# Volume per atom, density and formation energy of crystals that contain phosphorus from calculation

The table below collects the calculated volume per atom, density and formation energy of 9 crystals that contain phosphorus, obtained with PBEsol in VASP 6.6.1. Not all of these crystals are necessarily makeable, and calculations of this kind do not settle the question. Some exist only on paper.

```json
[
  {"crystal": "GaInSbP (C2/m)", "volume per atom (Å³)": 21.33, "density (g/cm³)": 6.56, "formation energy (eV/atom)": 0.079},
  {"crystal": "In4As2PN (R3m)", "volume per atom (Å³)": 24.11, "density (g/cm³)": 5.63, "formation energy (eV/atom)": -0.001},
  {"crystal": "AlCuAs2P2 (C2)", "volume per atom (Å³)": 18.52, "density (g/cm³)": 4.52, "formation energy (eV/atom)": -0.099},
  {"crystal": "LiAlPI (P6_3mc)", "volume per atom (Å³)": 25.55, "density (g/cm³)": 3.12, "formation energy (eV/atom)": -0.163},
  {"crystal": "Al2In2SbP3 (Cmm2)", "volume per atom (Å³)": 24.80, "density (g/cm³)": 4.17, "formation energy (eV/atom)": -0.258},
  {"crystal": "AlB4P5 (Cm)", "volume per atom (Å³)": 13.07, "density (g/cm³)": 2.86, "formation energy (eV/atom)": -0.318},
  {"crystal": "Li2Fe2AsP (P4mm)", "volume per atom (Å³)": 13.50, "density (g/cm³)": 4.74, "formation energy (eV/atom)": -0.597},
  {"crystal": "Hf2Ni8AsP3 (Amm2)", "volume per atom (Å³)": 12.05, "density (g/cm³)": 9.79, "formation energy (eV/atom)": -0.787},
  {"crystal": "LaYP2O8 (I-4m2)", "volume per atom (Å³)": 12.75, "density (g/cm³)": 4.54, "formation energy (eV/atom)": -3.118}
]
```

Broadly, the formation energy and the volume per atom move in the same direction: the higher the one, the larger the other, with some exceptions. One exception is GaInSbP: its formation energy is higher than that of LiAlPI (0.079 eV/atom against -0.163 eV/atom), yet its volume per atom, 21.33 Å³, is smaller than that of LiAlPI, 25.55 Å³. The 3 crystals that contain indium have a mean volume per atom of 23.41 Å³, the others one of 15.91 Å³.